Table of volume per atom, Fermi velocity and density for crystals that contain niobium

Calculated values (rSCAN, VASP) of the volume per atom, Fermi velocity and density for 9 crystals that contain niobium follow.

```json
[
  {"crystal": "NbMoSiC (P3m1)", "volume per atom (Å³)": 13.250, "mean Fermi velocity (×10⁵ m/s)": 2.70, "density (g/cm³)": 7.173},
  {"crystal": "NbCrCN (P3m1)", "volume per atom (Å³)": 9.819, "mean Fermi velocity (×10⁵ m/s)": 2.72, "density (g/cm³)": 7.226},
  {"crystal": "TiNbN2 (Pmm2)", "volume per atom (Å³)": 10.270, "mean Fermi velocity (×10⁵ m/s)": 2.87, "density (g/cm³)": 6.823},
  {"crystal": "TaNbNi2 (P4/mmm)", "volume per atom (Å³)": 14.009, "mean Fermi velocity (×10⁵ m/s)": 3.97, "density (g/cm³)": 11.594},
  {"crystal": "NbN (NiAs type)", "volume per atom (Å³)": 11.031, "mean Fermi velocity (×10⁵ m/s)": 4.32, "density (g/cm³)": 8.047},
  {"crystal": "NbRu (P4/mmm)", "volume per atom (Å³)": 15.745, "mean Fermi velocity (×10⁵ m/s)": 4.81, "density (g/cm³)": 10.229},
  {"crystal": "NbB (Cmcm)", "volume per atom (Å³)": 11.517, "mean Fermi velocity (×10⁵ m/s)": 6.08, "density (g/cm³)": 7.477},
  {"crystal": "NbRhIr2 (P4/mmm)", "volume per atom (Å³)": 14.732, "mean Fermi velocity (×10⁵ m/s)": 6.36, "density (g/cm³)": 16.351},
  {"crystal": "NbMo (Cmmm)", "volume per atom (Å³)": 16.770, "mean Fermi velocity (×10⁵ m/s)": 7.79, "density (g/cm³)": 9.350}
]
```

Of all entries, NbMo has the largest volume per atom, at 16.770 Å³, and NbCrCN the smallest, at 9.819 Å³. As a rule, a higher density goes with a larger volume per atom, though not in every case. An exception: TaNbNi2, with density 11.594 g/cm³, has a volume per atom of 14.009 Å³, while NbMo, with density 9.350 g/cm³, has 16.770 Å³. So TaNbNi2 has the higher density, but its volume per atom is smaller. Rule: density = mean atomic mass / volume per atom. For u and Å³, the factor 1.6605 converts the result to g/cm³. The density hardly separates NbMoSiC (7.173 g/cm³) from NbCrCN (7.226 g/cm³). Their volume per atom does: 13.250 Å³ against 9.819 Å³. Averaged over the 3 crystals that contain nitrogen, the volume per atom is 10.373 Å³. For the remaining crystals it is 14.337 Å³.